For this table I ran VASP with revTPSS on 6 crystals of space group P-31m and took their lattice parameter c, minimum direct gap and volume per atom from the output.

```
crystal  c (Å)  minimum direct gap (eV)  volume per atom (Å³)
BaSb2O6  5.830                     3.37                16.037
SrSb2O6  5.452                     3.42                14.817
PbSb2O6  5.390                     2.44                14.774
CaSb2O6  5.087                     3.36                13.636
PbAs2O6  5.492                     2.71                12.852
HgAs2O6  5.081                     1.51                11.816
```

I see a general trend: a larger volume per atom usually comes with a larger lattice parameter c. PbSb2O6 and PbAs2O6 don't fit the trend. Although PbSb2O6 has the larger volume per atom (14.774 Å³ versus 12.852 Å³), its lattice parameter c is smaller: 5.390 Å against 5.492 Å. The series CaSb2O6 5.087 Å, SrSb2O6 5.452 Å, BaSb2O6 5.830 Å shows the lattice parameter c growing steadily as the element moves down the group. The lattice parameter c ranges from 5.081 Å for HgAs2O6 up to 5.830 Å for BaSb2O6.